Table of energy above the bulk and layer spacing for sheets that contain sulfur

The table lists 12 sheets that contain sulfur together with their energy above the bulk and layer spacing, as calculated with CHGNet 0.3.0+D3(BJ) in the chgnet package.

| crystal | form | energy above the bulk (J/m²) | layer spacing (Å) |
|---|---|---|---|
| PtS2 | 3 layers | 0.67 | 4.70 |
| InS | 3 layers | 0.35 | 8.09 |
| WSeS | 2 layers | 0.56 | 6.22 |
| ZrHf2S6 | 2 layers | 0.37 | 5.91 |
| HfSeS | 3 layers | 0.46 | 5.98 |
| GaInS2 | 2 layers | 0.37 | 7.94 |
| MoS2 | 3 layers | 0.47 | 6.05 |
| GeSeS | 3 layers | 0.42 | 5.92 |
| Al2SeS | 3 layers | 0.60 | 7.84 |
| W2Se3S | 2 layers | 0.54 | 6.35 |
| MoSeS | 4 layers | 0.54 | 6.15 |
| TiS3 | 2 layers | 0.46 | 8.72 |

The energy above the bulk is highest for PtS2 and lowest for InS, with values of 0.67 J/m² and 0.35 J/m². Put side by side, the layer spacing and energy above the bulk values show no clear pattern. With a layer spacing of 7.94 Å for GaInS2 and 7.84 Å for Al2SeS, the two are close, yet the energy above the bulk is 0.37 J/m² for GaInS2 and 0.60 J/m² for Al2SeS.